## Computed minimum direct gap, electron affinity, surface energy and ionisation energy for films with (11-20) faces

Using VASP with PBE, the minimum direct gap, electron affinity, surface energy and ionisation energy were computed for 12 films with (11-20) faces. The table below summarises the results.

| crystal | crystal structure | film | minimum direct gap (eV) | electron affinity (eV) | surface energy (J/m²) | ionisation energy (eV) |
|---|---|---|---|---|---|---|
| NaInF4(11-20) | R-3m | 5.8 Å | 4.47 | 4.493 | 0.2 | 8.94 |
| BN(11-20) | wurtzite | 10.2 Å | 4.29 | 2.676 | 2.2 | 6.70 |
| ZnCd3Te2Se2(11-20) | P3m1 | 4.4 Å | 2.26 | 3.485 | 0.1 | 5.75 |
| AlInAsP(11-20) | R3m | 4.1 Å | 1.98 | 3.616 | 0.4 | 5.57 |
| Hf2SN2(11-20) | P6_3/mmc | 7.2 Å | 1.82 | 4.420 | 1.4 | 6.24 |
| AlInO3(11-20) | R3c | 10.4 Å | 1.73 | 4.864 | 1.2 | 6.59 |
| ZnGeO3(11-20) | R3c | 7.6 Å | 1.60 | 5.663 | 0.9 | 7.17 |
| Al2Ga2PN3(11-20) | P3m1 | 5.0 Å | 1.48 | 4.010 | 1.1 | 5.19 |
| InAs(11-20) | wurtzite | 6.5 Å | 1.14 | 4.131 | 0.4 | 5.20 |
| ZnSiP2(11-20) | P3m1 | 7.6 Å | 1.03 | 4.632 | 0.5 | 5.16 |
| MgZrN2(11-20) | R-3m | 8.0 Å | 0.84 | 2.970 | 2.5 | 3.78 |
| CsLaNF(11-20) | R3m | 5.8 Å | 0.64 | 1.264 | 0.4 | 1.90 |

Of the crystals in the table, MgZrN2(11-20) had the highest surface energy, at 2.5 J/m², and ZnCd3Te2Se2(11-20) the lowest, at 0.1 J/m². Across these crystals, the minimum direct gap varied without any evident pattern with respect to the surface energy. A mean surface energy of 1.5 J/m² was found for the 5 crystals that contain nitrogen, against 0.5 J/m² for the rest.